The table covers 9 crystals with the half-Heusler structure that contain phosphorus. Each row gives the band gap and lattice parameter a as calculated with r2SCAN in VASP 6.6.1.

| crystal | band gap (eV) | a (Å) |
|---|---|---|
| YPtP | 0.000 | 6.2803 |
| ZnHgP | 0.000 | 6.2802 |
| ZnAgP | 0.000 | 5.9617 |
| TmNiP | 0.000 | 5.8822 |
| MnPtP | 0.000 | 5.8411 |
| LiZnP | 1.580 | 5.7026 |
| ScNiP | 0.674 | 5.6564 |
| NbFeP | 0.721 | 5.5270 |
| VFeP | 0.592 | 5.3052 |

The extremes of the lattice parameter a are YPtP at 6.2803 Å and VFeP at 5.3052 Å. There is a tendency for the lattice parameter a to be smaller where the band gap is larger. An exception to this is LiZnP compared with VFeP. Its band gap is larger (1.580 eV against 0.592 eV), and still its lattice parameter a (5.7026 Å) is larger than that of VFeP (5.3052 Å).